Crystals that contain cobalt: Fermi velocity and degree of spin polarisation near the Fermi level

The table below lists the Fermi velocity and degree of spin polarisation near the Fermi level of 10 crystals that contain cobalt, calculated with PBEsol in VASP 6.6.1. We did not relax the structures with the same method: that step was done with PBE.

| crystal | structure | mean Fermi velocity (×10⁵ m/s) | degree of spin polarisation (%) |
|---|---|---|---|
| Al2CoCu | P4/mmm | 5.194 | 0 |
| MnAlCoCu | P4mm | 4.374 | 4 |
| Al2CoNi | P4/mmm | 4.574 | 15 |
| TiCo | CsCl type | 3.214 | 30 |
| CoMoSi | half-Heusler | 1.815 | 43 |
| BeCo | CsCl type | 3.437 | 51 |
| CoSi | CsCl type | 2.521 | 55 |
| FeCoPd | I4mm | 2.959 | 65 |
| AlCoNi | half-Heusler | 1.638 | 66 |
| Co3Cu | C2/m | 2.735 | 69 |

- Co3Cu has the highest degree of spin polarisation near the Fermi level in the table, 69 %, and Al2CoCu the lowest, 0 %.
- In most cases, the crystal with the higher Fermi velocity has the lower degree of spin polarisation near the Fermi level.
- An example that does not fit is FeCoPd, whose Fermi velocity (2.959 ×10⁵ m/s) is higher than that of CoMoSi (1.815 ×10⁵ m/s), although its degree of spin polarisation near the Fermi level (65 %) is higher than that of CoMoSi (43 %).
- The 4 crystals that contain aluminium have a mean degree of spin polarisation near the Fermi level of 21 %, the others one of 52 %.